### Crystals of space group Immm that contain rhodium and their lattice parameter b, product of resistivity and mean free path and lattice parameter c

This table holds the lattice parameter b, product of resistivity and mean free path and lattice parameter c of 6 crystals of space group Immm that contain rhodium. The numbers come from PBEsol calculations run in the unnamed code. Note the difference: the mean atomic mass is not computed. It is fixed by the formula.

```
crystal	mean atomic mass (u)	b (Å)	resistivity × mean free path (×10⁻¹⁶ Ω m²)	c (Å)
PtRh2	133.63	3.82	3.4	8.12
Rh2Ir	132.68	3.80	4.3	8.04
PdRh2	104.08	3.79	4.4	8.09
Rh2Ru	102.30	3.77	5.2	8.01
NiRh2	88.17	3.64	4.9	7.79
Cu2Rh	76.67	3.62	7.3	7.83
```

As a rule, a larger lattice parameter c comes with a larger lattice parameter b. There may be exceptions. The trend is not strict. For PdRh2 the lattice parameter c is 8.09 Å, for Rh2Ir it is 8.04 Å. So PdRh2 has the larger lattice parameter c. But the lattice parameter b of PdRh2 (3.79 Å) is smaller than that of Rh2Ir (3.80 Å). In the series NiRh2 7.79 Å, PdRh2 8.09 Å, PtRh2 8.12 Å, one element is replaced by the next one down its group. Each time, the lattice parameter c increases.